The mean nearest-neighbour distance, Young's modulus and Debye temperature of crystals that contain cobalt

Using SevenNet 0.13.0 with SevenNet-0, the mean nearest-neighbour distance, Young's modulus and Debye temperature were computed for 10 crystals that contain cobalt. The table below summarises the results. The column of mean atomic mass followed from the formula alone and was not part of the calculated results.

| crystal | structure | mean nearest-neighbour distance (Å) | Young's modulus (GPa) | elastic Debye temperature (K) | mean atomic mass (u) |
|---|---|---|---|---|---|
| TiBeCo2 | Heusler | 2.42 | 189.21 | 494.1 | 43.69 |
| Co2Ni | CdI2 type | 2.46 | 182.86 | 417.3 | 58.85 |
| Co3Ni4Ag | P2/m | 2.47 | 165.99 | 381.0 | 64.93 |
| CoNiRu | Cm | 2.49 | 164.74 | 356.9 | 72.90 |
| CoNi2PtSi4 | Pm | 2.32 | 128.77 | 351.3 | 60.47 |
| Nb6CoRh | P-4m2 | 2.62 | 134.02 | 306.6 | 89.91 |
| Nb6CoRh | Pm-3 | 2.61 | 131.65 | 303.8 | 89.91 |
| CoCu8 | I4/mmm | 2.53 | 101.21 | 299.9 | 63.03 |
| Mn5CoSn6 | Immm | 2.68 | 102.48 | 283.6 | 87.16 |
| Ba2CoCuO6 | P-3m1 | 2.09 | 56.67 | 262.2 | 49.31 |

Of the crystals in the table, TiBeCo2 had the highest Young's modulus, at 189.21 GPa, and Ba2CoCuO6 the lowest, at 56.67 GPa. A higher Debye temperature was usually found in the crystals whose Young's modulus was higher.

Compared with CoNi2PtSi4, Nb6CoRh (P-4m2) had a higher Young's modulus, 134.02 GPa against 128.77 GPa, and yet a lower Debye temperature, 306.6 K against 351.3 K, contrary to the tendency. The 4 crystals that contain nickel had a mean Young's modulus of 160.59 GPa, compared with 119.21 GPa for the others.